**Computed bulk modulus and estimated Vickers hardness of crystals that contain silicon**

Recorded below are the bulk modulus and estimated Vickers hardness of 7 crystals that contain silicon. Every value was calculated with PET-OMat-S using UPET 0.3.1.

| crystal | structure | bulk modulus (GPa) | estimated Vickers hardness (GPa) |
|---|---|---|---|
| SiGe | P2_1 | 59 | 7.2 |
| Si5SnN8 | R-3m | 253 | 31.0 |
| Si4Ge5Sn2C | P3m1 | 64 | 4.5 |
| Si5Ge3 | Amm2 | 74 | 8.2 |
| Si5Ge5SnC | Cm | 76 | 7.9 |
| SiC5N8 | R-3m | 250 | 23.2 |
| Si7Ge2SnC2 | Cm | 90 | 8.2 |

The bulk modulus ranges from 59 GPa for SiGe to 253 GPa for Si5SnN8. Sorting the table by bulk modulus shows the estimated Vickers hardness increasing for the most part. The tendency fails for Si4Ge5Sn2C relative to SiGe: the bulk modulus is higher for Si4Ge5Sn2C (64 GPa, as against 59 GPa), whereas the estimated Vickers hardness is lower (4.5 GPa, as against 7.2 GPa).